Calculated Young's modulus, transverse speed of sound and longitudinal speed of sound for crystals of space group C2/m

The table below lists the Young's modulus, transverse speed of sound and longitudinal speed of sound of 6 crystals of space group C2/m, calculated with r2SCAN+rVV10 in the unnamed plane-wave code.

| crystal | Young's modulus (GPa) | transverse speed of sound (km/s) | longitudinal speed of sound (km/s) |
|---|---|---|---|
| Ba2LaNbO6 | 115.7 | 2.6 | 5.52 |
| In2Ag3BiO6 | 71.9 | 1.8 | 4.51 |
| Y2Si2O7 | 162.1 | 3.9 | 7.57 |
| Ba2SiN2Cl2 | 34.0 | 1.8 | 3.83 |
| PbSbS2Br | 33.4 | 1.5 | 3.00 |
| Sr2SiN2Cl2 | 45.1 | 2.3 | 4.57 |

Of the crystals in the table, Y2Si2O7 has the highest Young's modulus (162.1 GPa) and PbSbS2Br the lowest Young's modulus (33.4 GPa). Crystals with a higher Young's modulus tend to have a higher longitudinal speed of sound as well, although the trend is not perfect. The trend does not hold everywhere. Compare In2Ag3BiO6 and Sr2SiN2Cl2, with a Young's modulus of 71.9 GPa and 45.1 GPa respectively. Although In2Ag3BiO6 has the higher Young's modulus, its longitudinal speed of sound of 4.51 km/s is lower than the 4.57 km/s found for Sr2SiN2Cl2. Of the crystals in the table, 3 contain oxygen. Their mean Young's modulus is 116.6 GPa, whereas that of the rest is 37.5 GPa.